**Maximum shift of a host atom, outward shift of the neighbours and defect formation energy in a set of nitrogen vacancies**

Using Quantum ESPRESSO at the PBEsol level, I obtained the maximum shift of a host atom, outward shift of the neighbours and defect formation energy for 16 nitrogen vacancies, as tabulated below.

```
crystal    crystal structure                                               defect  max. shift of a host atom (Å)  mean outward shift of neighbours (Å)  defect formation energy (eV)
Ge3N4                   P31c            N vacancy (site 4 of 4), cell of 27 atoms                          0.093                                  -0.1                          3.00
Ti3InN4                Pm-3m  N vacancy (next to 2 In and 4 Ti), cell of 31 atoms                          0.454                                  -0.1                          1.25
BN                         –                   N vacancy, sheet, cell of 31 atoms                          0.059                                  -0.1                          8.32
WMoN2                   P3m1            N vacancy (site 3 of 4), cell of 31 atoms                          0.063                                   0.0                          1.57
TiTaNb2N4               P3m1  N vacancy (next to 3 Nb and 3 Ta), cell of 31 atoms                          0.017                                   0.0                          4.64
ZrHfN2                P4/mmm  N vacancy (next to 4 Hf and 2 Zr), cell of 31 atoms                          0.043                                   0.0                          3.55
ScIn3N4                Pm-3m  N vacancy (next to 4 In and 2 Sc), cell of 31 atoms                          0.153                                   0.0                          1.93
Nb4CN3                  Fmm2            N vacancy (site 2 of 2), cell of 23 atoms                          0.029                                   0.0                          4.33
Zr2Hf2CN3              P-6m2           N vacancy (next to 6 Hf), cell of 31 atoms                          0.043                                   0.0                          4.35
Zr4Al2CN               P-3m1                          N vacancy, cell of 31 atoms                          0.063                                   0.1                          4.90
Ti4CN3                 P-3m1            N vacancy (site 2 of 2), cell of 31 atoms                          0.084                                   0.1                          3.44
Y3Sc5N8                 Pmm2            N vacancy (site 1 of 6), cell of 31 atoms                          0.099                                   0.1                          3.30
Sc5GaN6                P-6m2            N vacancy (site 4 of 4), cell of 35 atoms                          0.119                                   0.1                          2.46
Zr2Ti2CN3                R3m  N vacancy (next to 3 Ti and 3 Zr), cell of 31 atoms                          0.104                                   0.1                          3.03
TiVCN                 P4/mmm                          N vacancy, cell of 31 atoms                          0.131                                   0.1                          2.58
La3InN                 Pm-3m                          N vacancy, cell of 39 atoms                          0.122                                   0.1                          3.72
```

Across the table, the maximum shift of a host atom and the defect formation energy broadly move in opposite directions. An exception: the N vacancy in La3InN has a larger maximum shift of a host atom than the N vacancy in WMoN2 (0.122 Å against 0.063 Å), yet its defect formation energy of 3.72 eV is higher than the 1.57 eV of the N vacancy in WMoN2. The mean defect formation energy is 2.30 eV for the 3 crystals that contain indium and 3.81 eV for those that do not. The defects are treated as neutral, and each energy assumes that atoms are exchanged with the pure elements.